## Crystals that contain carbon, calculated density of states at the Fermi level and bulk modulus

The table lists the density of states at the Fermi level and bulk modulus of 6 crystals that contain carbon. All values were calculated with PBEsol in the unnamed code.

```
crystal    structure  DOS at the Fermi level (states/eV per atom)  bulk modulus (GPa)
NbC        rock salt                                         0.36              321.74
ZrWC2         P4/mmm                                         0.36              309.09
ZrTaNbVC4        R3m                                         0.42              299.83
ZrTaC2        P4/mmm                                         0.28              289.01
HfC        rock salt                                         0.15              249.23
SrScC4          C2/m                                         0.19               88.49
```

Of all entries, NbC shows the highest bulk modulus, 321.74 GPa. At the other end is SrScC4, with 88.49 GPa. In most cases, where the density of states at the Fermi level is higher, the bulk modulus is higher.

ZrTaNbVC4 goes against this. Its density of states at the Fermi level is higher than that of NbC (0.42 states/eV per atom against 0.36 states/eV per atom). Yet its bulk modulus is lower (299.83 GPa against 321.74 GPa). The 3 crystals that contain zirconium have a mean bulk modulus of 299.31 GPa. The rest average 219.82 GPa.